Films that contain indium: calculated band gap and surface energy

The values below are band gap and surface energy of 13 films that contain indium, computed with PBEsol as implemented in VASP 6.6.1.

```
crystal	crystal structure	film	band gap (eV)	surface energy (J/m²)
InAgSe2(11-20)	P3m1	4.3 Å	1.745	0.20
InBi(001)	P4/nmm	4.9 Å	0.000	0.30
In5Bi2P3(100)	I-4m2	8.8 Å	0.154	0.43
InTlSe2(101)	I4/mcm	10.4 Å	1.187	0.46
KGa2In2(100)	I4/mmm	4.6 Å	0.000	0.53
In6SbAs3P2(10-10)	P31m	19.3 Å	0.538	0.53
MgIn2(010)	C2/m	10.8 Å	0.000	0.65
AlInP2(010)	Pmc2_1	20.8 Å	1.347	0.67
Al5InP6(010)	Cm	11.7 Å	1.147	0.98
InAgO2(10-10)	R-3m	3.8 Å	0.000	1.35
AlIn3N4(11-20)	P3m1	8.6 Å	0.616	1.38
YSc2InN4(010)	C2/m	8.2 Å	0.694	2.37
Sc3In2N5(100)	C2/m	18.6 Å	0.284	2.93
```

The highest surface energy in the table belongs to Sc3In2N5(100) (2.93 J/m²), the lowest to InAgSe2(11-20) (0.20 J/m²). In this table, surface energy and band gap show no clear relation.